### Density of states near the Fermi level and formation energy of crystals of space group Imm2 that contain platinum

This table gives calculated values of the density of states near the Fermi level and formation energy for 7 crystals of space group Imm2 that contain platinum, obtained with PBEsol in Quantum ESPRESSO.

```
crystal	DOS within 0.2 eV of the Fermi level (states/eV per atom)	formation energy (eV/atom)
CoNi2Pt2	1.3	-0.0252
CoCu3Pt3	1.2	0.0459
FeNiPt	0.8	-0.1588
NiPtRuSi6	0.2	-0.4695
PdPtW	0.6	-0.2680
NiPtW	0.6	-0.2518
SrCaCdPt2	0.4	-0.7271
```

The formation energy is highest for CoCu3Pt3 (0.0459 eV/atom) and lowest for SrCaCdPt2 (−0.7271 eV/atom). Sorted by formation energy, the crystals fall roughly into the same order by density of states near the Fermi level. A higher formation energy usually comes with a higher density of states near the Fermi level. The tendency does not hold for CoCu3Pt3 and CoNi2Pt2. The formation energy of CoCu3Pt3, 0.0459 eV/atom, is higher than that of CoNi2Pt2, −0.0252 eV/atom, but its density of states near the Fermi level, 1.2 states/eV per atom, is lower than the 1.3 states/eV per atom of CoNi2Pt2.